**Table of formation energy, density and volume per atom for crystals of three elements**

For 13 crystals of three elements, the table gives the formation energy, density and volume per atom as calculated with PBEsol. The calculations were run in VASP. The mean atomic mass is taken from the formula of each crystal and does not come from the calculations.

```
crystal            mean atomic mass (u)  formation energy (eV/atom)  density (g/cm³)  volume per atom (Å³)
NbSnO4 (R-3m)                     45.94                     -2.0840              7.1                  10.7
ZrNbCl6 (Fm-3m)                   49.60                     -1.3933              2.8                  29.1
Sc2HfN3 (Immm)                    51.74                     -2.1426              7.7                  11.2
Zn6AsP3 (R-3m)                    56.01                      0.0284              5.1                  18.3
Re2WO9 (P4/mmm)                   58.35                     -1.8382              7.2                  13.5
PtRuO4 (Cmmm)                     60.02                     -0.8744              9.4                  10.6
GaAlSb2 (F-43m)                   85.06                     -0.1114              4.9                  29.0
Cd2HgS3 (Cmc2_1)                  86.93                     -0.4688              5.8                  25.0
TiOsP (P-62m)                     89.69                     -0.9064             10.9                  13.7
CoReP (Pnma)                      92.04                     -0.4388             13.2                  11.6
ZnHg4S5 (R3m)                    102.80                     -0.2789              7.1                  24.2
MgCd3Te4 (Cc)                    108.99                     -0.4844              5.3                  34.0
CuPbAs (P4_2/mmc)                115.22                      0.2742              7.4                  25.8
```

The volume per atom mostly runs against the density, so that a higher density tends to come with a smaller volume per atom. One exception is TiOsP compared with NbSnO4: its density is higher, 10.9 g/cm³ against 7.1 g/cm³, but its volume per atom of 13.7 Å³ is larger than the 10.7 Å³ of NbSnO4. Although TiOsP has the larger volume per atom, it is the denser of the two, because its atoms are heavier on average: 89.69 u against 45.94 u for NbSnO4. Density is the mean atomic mass divided by the volume per atom, so this difference in mass accounts for the result. A further exception concerns CuPbAs and Zn6AsP3. CuPbAs has the higher density of the two (7.4 g/cm³ against 5.1 g/cm³), yet its volume per atom of 25.8 Å³ is larger than the 18.3 Å³ of Zn6AsP3. Comparing CuPbAs with Zn6AsP3, the volume per atom alone would suggest a lower density for CuPbAs. Its atoms, however, are heavier on average, at 115.22 u compared with 56.01 u. As density equals mean atomic mass over volume per atom, this makes CuPbAs the denser crystal. At 34.0 Å³, the volume per atom of MgCd3Te4 is the largest in this set, while PtRuO4 has the smallest volume per atom, 10.6 Å³. Among the crystals, 3 contain oxygen. Their mean volume per atom is 11.6 Å³, compared with 22.2 Å³ for the remaining ones. Although Re2WO9 and ZnHg4S5 are close in density (7.2 g/cm³ and 7.1 g/cm³), their volume per atom is clearly not the same, at 13.5 Å³ for Re2WO9 and 24.2 Å³ for ZnHg4S5.